**Calculated band gap, refractive index at 589 nm and density for crystals that contain copper**

The table below lists the band gap, refractive index at 589 nm and density of 9 crystals that contain copper, all calculated with r2SCAN in VASP 6.6.1.

```json
[
  {"crystal": "Cu3Au2Sn", "structure": "C2", "band gap (eV)": 0.0, "refractive index at 589 nm": 1.986, "density (g/cm³)": 12.67},
  {"crystal": "Cu4AuSn", "structure": "C2", "band gap (eV)": 0.0, "refractive index at 589 nm": 1.643, "density (g/cm³)": 11.07},
  {"crystal": "Cu2PdPtO4", "structure": "P2/m", "band gap (eV)": 0.0, "refractive index at 589 nm": 1.188, "density (g/cm³)": 9.23},
  {"crystal": "CuAgHgSiSe4", "structure": "I-4", "band gap (eV)": 0.2, "refractive index at 589 nm": 2.842, "density (g/cm³)": 6.16},
  {"crystal": "CuBSe2", "structure": "I-42d", "band gap (eV)": 1.7, "refractive index at 589 nm": 3.410, "density (g/cm³)": 5.70},
  {"crystal": "ZnCu2SiSe4", "structure": "I-42m", "band gap (eV)": 0.8, "refractive index at 589 nm": 3.201, "density (g/cm³)": 5.27},
  {"crystal": "AlCuTe2", "structure": "R3m", "band gap (eV)": 0.0, "refractive index at 589 nm": 3.262, "density (g/cm³)": 5.21},
  {"crystal": "Cu2GeS3", "structure": "Imm2", "band gap (eV)": 0.0, "refractive index at 589 nm": 2.948, "density (g/cm³)": 4.48},
  {"crystal": "CuSiAsS", "structure": "R3m", "band gap (eV)": 0.4, "refractive index at 589 nm": 3.506, "density (g/cm³)": 4.34}
]
```

The refractive index at 589 nm and the density mostly ran in opposite directions: crystals with a higher refractive index at 589 nm generally showed a lower density. CuBSe2 did not follow this tendency. Its refractive index at 589 nm was higher than that of Cu2GeS3 (3.410 against 2.948), yet its density was higher, at 5.70 g/cm³ against 4.48 g/cm³.

The highest refractive index at 589 nm in the table was found for CuSiAsS (3.506), the lowest refractive index at 589 nm for Cu2PdPtO4 (1.188). Averaged over the 3 crystals that contain silicon, the refractive index at 589 nm was 3.183. For the other crystals, the mean was 2.406.